Minimum direct gap, ionisation energy and electron affinity of films with (110) faces

Using GPAW 26.7.0 and PBE+D3(BJ), we calculated the minimum direct gap, ionisation energy and electron affinity of 15 films with (110) faces, and the table that follows lists them for each crystal. The structures entering these calculations come from an earlier relaxation with PBE.

```
crystal	crystal structure	film	minimum direct gap (eV)	ionisation energy (eV)	electron affinity (eV)
SnO2(110)	rutile	10.2 Å	0.649	7.1	6.50
SnSe2(110)	I-42d	22.3 Å	1.067	6.1	5.05
HgSe(110)	zinc blende	6.6 Å	0.707	5.4	4.65
InN(110)	zinc blende	7.1 Å	0.733	5.3	4.62
BAs(110)	zinc blende	15.3 Å	1.450	4.9	4.57
CdS(110)	zinc blende	8.4 Å	1.643	6.0	4.38
SiGeO4(110)	C222_1	5.1 Å	4.274	8.4	4.19
GaBi(110)	zinc blende	4.6 Å	1.032	4.4	3.80
InCuSe2(110)	I-42d	4.1 Å	1.253	5.0	3.79
InSb(110)	zinc blende	4.7 Å	1.333	4.8	3.77
ZnTe(110)	zinc blende	10.9 Å	1.611	5.2	3.59
SiC(110)	zinc blende	10.8 Å, H-capped	1.901	5.1	3.27
Al2O3(110)	C2/m	8.6 Å	3.285	6.4	3.21
LiCuH2(110)	I-42d	9.0 Å	1.989	4.2	2.58
BaS(110)	rock salt	9.1 Å	2.224	3.9	1.77
```

As a rule, though not without exceptions, the crystals whose minimum direct gap is larger are those whose electron affinity is smaller. You can see an exception in SiGeO4(110) and ZnTe(110): SiGeO4(110) has the larger minimum direct gap of the two, 4.274 eV compared with 1.611 eV, and still its electron affinity (4.19 eV) is larger than that of ZnTe(110) (3.59 eV). The electron affinity is largest for SnO2(110), at 6.50 eV, and smallest for BaS(110), at 1.77 eV.